# Crystals of two elements compared by mean nearest-neighbour distance and maximum zone-centre phonon frequency without LO shift

For 11 crystals of two elements, the table gives the mean nearest-neighbour distance and maximum zone-centre phonon frequency without LO shift as calculated with AM05 in SIESTA.

<table>
<tr><th>crystal</th><th>mean nearest-neighbour distance (Å)</th><th>max. phonon at Γ, no LO shift (cm⁻¹)</th></tr>
<tr><td>GeO2 (rutile)</td><td>1.90</td><td>801.20</td></tr>
<tr><td>VN (WC type)</td><td>2.05</td><td>616.17</td></tr>
<tr><td>Al2Ru (Fddd)</td><td>2.57</td><td>482.45</td></tr>
<tr><td>BaAl4 (I4/mmm)</td><td>2.83</td><td>351.31</td></tr>
<tr><td>NiSi2 (fluorite)</td><td>2.33</td><td>344.45</td></tr>
<tr><td>In2O (Pn-3m)</td><td>2.20</td><td>319.12</td></tr>
<tr><td>AlGa4 (P4/nbm)</td><td>2.64</td><td>284.86</td></tr>
<tr><td>MgPd (CsCl type)</td><td>2.73</td><td>250.43</td></tr>
<tr><td>ZnPt3 (Cu3Au type)</td><td>2.73</td><td>205.53</td></tr>
<tr><td>InSb (wurtzite)</td><td>2.84</td><td>179.30</td></tr>
<tr><td>LaBi3 (Cu3Au type)</td><td>3.52</td><td>103.46</td></tr>
</table>

The data show a broad trend in which the mean nearest-neighbour distance is smaller where the maximum zone-centre phonon frequency without LO shift is higher. Compared with AlGa4, BaAl4 has a higher maximum zone-centre phonon frequency without LO shift (351.31 cm⁻¹ against 284.86 cm⁻¹) but a larger mean nearest-neighbour distance (2.83 Å against 2.64 Å), contrary to the trend. The largest mean nearest-neighbour distance belongs to LaBi3, with 3.52 Å. At the other end, the mean nearest-neighbour distance of GeO2 is smallest, with 1.90 Å.